Debye temperature and effective electron mass for a set of crystals of space group C2

The following table contains the Debye temperature and effective electron mass of 13 crystals of space group C2. All values are calculated, using PBEsol in the unnamed plane-wave code.

| crystal | elastic Debye temperature (K) | electron mass (mₑ) |
|---|---|---|
| ZnCd2Te3 | 178.7 | 0.06 |
| Zn2Cd4Te3S3 | 205.1 | 0.08 |
| Al2Au2SeS3 | 212.4 | 0.27 |
| Al2Ag2Se3S | 226.1 | 0.14 |
| Al2Ag2SeS3 | 259.6 | 0.19 |
| Al2Ga2GeSb2Te | 271.6 | 0.15 |
| Li2Ga2SeS3 | 301.4 | 0.30 |
| Al2Cu2SeS3 | 371.0 | 0.19 |
| LaYTa2O8 | 422.5 | 1.32 |
| LaYSi2O7 | 450.5 | 0.57 |
| LuScSi2O7 | 542.5 | 2.03 |
| Si3CO8 | 615.0 | 0.53 |
| YAlSi2O7 | 645.6 | 0.48 |

Of the crystals in the table, YAlSi2O7 has the highest Debye temperature (645.6 K) and ZnCd2Te3 the lowest (178.7 K). There is a general tendency for the Debye temperature to be higher in crystals whose effective electron mass is larger. Comparing Al2Au2SeS3 with Al2Ga2GeSb2Te gives a counterexample. The effective electron mass is larger for Al2Au2SeS3 (0.27 mₑ against 0.15 mₑ), while the Debye temperature is lower (212.4 K against 271.6 K). Averaged over the 4 crystals that contain silicon, the Debye temperature is 563.4 K. For the others the average is 272.0 K. The Debye temperature decreases monotonically in the series Al2Cu2SeS3 371.0 K, Al2Ag2SeS3 259.6 K, Al2Au2SeS3 212.4 K, in which one element descends through its group.